**A table of band gaps for crystals that contain scandium**

We calculated the band gaps of 13 crystals that contain scandium with LAK, using VASP 6.6.1, and collect the results here. The structures used here come from an earlier relaxation with PBEsol. Note that the mean atomic mass comes from the formula alone, not from the calculations.

| crystal | band gap (eV) | mean atomic mass (u) |
|---|---|---|
| Sc2GaN3 (I4/mmm) | 1.1 | 33.61 |
| ScAuO2 (P6_3/mmc) | 2.4 | 68.48 |
| YSc3GaInN6 (Cm) | 1.7 | 41.03 |
| Sc2Al2GaSb5 (Cm) | 1.1 | 82.24 |
| ScAlN2 (Pmmn) | 1.5 | 24.99 |
| Li6LaSc (R-3m) | 0.0 | 28.19 |
| ScAlO3 (R3) | 5.2 | 23.99 |
| Li2ScSbS4 (C2/m) | 1.3 | 38.60 |
| ScTiAl2O6 (R3) | 0.0 | 24.28 |
| Sc2PbS4 (Pnma) | 2.2 | 60.76 |
| LaScAl4Bi2O12 (P-42m) | 3.3 | 45.09 |
| KSc2AgSe4 (P2/m) | 1.5 | 69.10 |
| ScTaO4 (P-4m2) | 3.2 | 48.32 |

Sorting the crystals by mean atomic mass does not put them in any recognizable order of band gap.